**Calculated mean nearest-neighbour distance, formation energy and transverse speed of sound for crystals that contain iron**

For 8 crystals that contain iron, the mean nearest-neighbour distance, formation energy and transverse speed of sound given here were computed with SevenNet-l3i5, using SevenNet.

| crystal | structure | mean nearest-neighbour distance (Å) | formation energy (eV/atom) | transverse speed of sound (km/s) |
|---|---|---|---|---|
| FePb2 | I4/mcm | 2.89 | 0.33 | 0.9 |
| Fe7Cu | Fm-3m | 2.57 | 0.07 | 2.1 |
| MnFeNi3Pt3 | P-4m2 | 2.56 | −0.16 | 2.2 |
| MnFeCo2Ni2Pd2 | Pmmm | 2.56 | 0.03 | 2.7 |
| Al3FeCo2Ni2 | I4mm | 2.46 | −0.49 | 3.0 |
| ZnAlFe2Co4 | P4/nmm | 2.45 | −0.26 | 2.5 |
| Fe2Re | P6_3/mmc | 2.43 | −0.10 | 3.0 |
| Fe2TeS3 | Pm | 2.28 | −0.37 | 3.0 |

The transverse speed of sound and the mean nearest-neighbour distance largely move against each other, and a smaller mean nearest-neighbour distance is found mostly among the crystals whose transverse speed of sound is higher. Among the crystals that break the pattern are MnFeCo2Ni2Pd2 and ZnAlFe2Co4, where a higher transverse speed of sound for MnFeCo2Ni2Pd2 (2.7 km/s against 2.5 km/s) goes with a larger mean nearest-neighbour distance (2.56 Å against 2.45 Å).